# Electron affinity, band gap and ionisation energy of films that contain nitrogen

Computed with rev-vdW-DF2 (VASP): electron affinity, band gap and ionisation energy for 8 films that contain nitrogen. Geometries come from an earlier relaxation with PBE.

| crystal | crystal structure | film | electron affinity (eV) | band gap (eV) | ionisation energy (eV) |
|---|---|---|---|---|---|
| InN(10-10) | wurtzite | 12.4 Å | 5.211 | 0.189 | 5.400 |
| LuN(001) | rock salt | 11.9 Å | 3.435 | 0.194 | 3.629 |
| Sc2InN3(001) | Immm | 19.4 Å | 3.571 | 0.463 | 4.033 |
| Ge3N4(0001) | P6_3/m | 7.8 Å | 5.553 | 0.625 | 6.178 |
| CaHfPN(11-20) | R3m | 7.0 Å | 3.170 | 0.894 | 4.064 |
| Sc2AlN3(110) | I4/mmm | 4.4 Å | 2.686 | 1.132 | 3.817 |
| ScAlN2(110) | P4/mmm | 6.5 Å | 2.727 | 1.154 | 3.881 |
| ZnSiN2(11-20) | R-3m | 8.5 Å | 4.401 | 1.208 | 5.609 |

The highest ionisation energy belongs to Ge3N4(0001) (6.178 eV) and the lowest to LuN(001) (3.629 eV). The ionisation energy and the electron affinity tend to move together: higher ionisation energy, larger electron affinity. One exception is ScAlN2(110). Its ionisation energy is higher than that of LuN(001) (3.881 eV vs 3.629 eV), but its electron affinity is smaller (2.727 eV vs 3.435 eV). Averaged over the 3 crystals that contain scandium, the ionisation energy is 3.910 eV, against 4.976 eV for the rest.